**Maximum shift of a host atom and gap between filled and empty levels for a set of point defects in crystals that contain tin**

The maximum shift of a host atom and gap between filled and empty levels in the following table are calculated values. They were obtained with PBE+D3(BJ) in the unnamed plane-wave code for 10 point defects in crystals that contain tin.

```
crystal	crystal structure	defect	max. shift of a host atom (Å)	gap between filled and empty levels (eV)
TiSnS4	P-3m1	Ti vacancy, cell of 23 atoms	0.790	0.961
ZnSn3O4	Pmm2	O vacancy (next to 4 Sn), cell of 31 atoms	0.086	0.306
Pt2SnS6	P-3m1	Pt interstitial, cell of 37 atoms	0.486	0.222
HfSnS4	P-3m1	S vacancy (next to 3 Sn), cell of 23 atoms	0.687	0.543
MgSnO2	Pm	O vacancy (site 4 of 6), cell of 23 atoms	0.152	0.688
PtSnSeS3	P3m1	H interstitial, −0.8% biaxial strain in the (0001) plane, cell of 25 atoms	0.142	0.000
HfSnSe2S2	P3m1	Hf interstitial, cell of 25 atoms	0.306	0.000
HfSn3S8	Cm	Hf interstitial, cell of 49 atoms	3.556	0.000
PtSnSe2S2	P3m1	O interstitial, cell of 25 atoms	0.471	0.033
GeSn2Se5S	Cm	Cu interstitial, cell of 37 atoms	0.270	0.000
```

In this table, the gap between filled and empty levels and the maximum shift of a host atom show no clear relation. If you split the table into the 4 crystals that contain selenium and the rest, the mean gap between filled and empty levels is 0.008 eV for the first group and 0.453 eV for the second.